Films with (110) faces compared by surface energy, density of states near the Fermi level and mean nearest-neighbour distance

The table lists surface energy, density of states near the Fermi level and mean nearest-neighbour distance for 10 films with (110) faces. All values were calculated with PBE in VASP 6.6.1.

```
crystal,crystal structure,film,surface energy (J/m²),DOS within 0.2 eV of the Fermi level (states/eV per atom),mean nearest-neighbour distance (Å)
Al2CoNi(110),Pmm2,8.7 Å,1.3,0.872,2.42
Ta3Co2Mo(110),Fmm2,8.6 Å,2.8,1.088,2.51
Al2CuRu(110),Cmme,8.7 Å,1.6,0.521,2.53
CuW(110),P4/mmm,14.9 Å,2.5,0.828,2.60
W2Mo5(110),C2/m,8.7 Å,3.1,0.886,2.62
Ta2W(110),P4/mmm,4.6 Å,2.7,1.151,2.66
TiTa(110),CsCl type,6.9 Å,2.0,1.674,2.74
HfRu(110),CsCl type,13.8 Å,2.3,0.548,2.75
Li(110),bcc,9.7 Å,0.5,0.515,2.90
LiPb(110),CsCl type,9.9 Å,0.5,0.504,3.07
```

Al2CoNi(110) and W2Mo5(110) match in density of states near the Fermi level (0.872 states/eV per atom, 0.886 states/eV per atom) but not in surface energy (1.3 J/m², 3.1 J/m²). Crystals with a higher density of states near the Fermi level tend to have a higher surface energy. TiTa(110) and W2Mo5(110) go against this. TiTa(110) has the higher density of states near the Fermi level (1.674 states/eV per atom against 0.886 states/eV per atom) but the lower surface energy (2.0 J/m² against 3.1 J/m²).